**Results: maximum zone-centre phonon frequency without LO shift, shear modulus and bulk modulus of crystals that contain phosphorus**

Calculated values of maximum zone-centre phonon frequency without LO shift, shear modulus and bulk modulus are given for 11 crystals that contain phosphorus. All calculations were carried out in the unnamed code at the PBEsol level.

| crystal | max. phonon at Γ, no LO shift (cm⁻¹) | shear modulus (GPa) | bulk modulus (GPa) |
|---|---|---|---|
| YSc2InP4 (I4/mmm) | 334 | 50.4 | 94 |
| GaIn2As2P (Cm) | 340 | 33.0 | 63 |
| Al2In4Sb3P3 (Cm) | 359 | 27.5 | 57 |
| TaNbP2 (Pmma) | 398 | 67.9 | 194 |
| AlIn2Sb2P (P3m1) | 407 | 25.1 | 52 |
| Al3Ga5As4P4 (Cm) | 423 | 45.5 | 78 |
| AlGaInP3 (P3m1) | 435 | 41.9 | 78 |
| TaWMo2P4 (Pmm2) | 454 | 140.1 | 236 |
| Al2In4P3N3 (Cm) | 519 | 42.6 | 102 |
| Al3P2N (Cmc2_1) | 628 | 56.5 | 114 |
| Ga6PN5 (P3m1) | 660 | 79.9 | 156 |

The lowest bulk modulus was calculated for AlIn2Sb2P, 52 GPa, whereas TaWMo2P4 reaches the highest bulk modulus in the set, 236 GPa. The bulk moduli roughly follow the shear moduli, with the higher bulk moduli found mostly among the crystals of higher shear modulus.

Compare YSc2InP4 and Al2In4P3N3: the shear modulus is higher for YSc2InP4 (50.4 GPa against 42.6 GPa), whereas the bulk modulus of YSc2InP4 is lower (94 GPa against 102 GPa). This does not follow the tendency. For the subset of 6 crystals that contain indium, the average bulk modulus amounts to 74 GPa, whereas the other crystals average 156 GPa.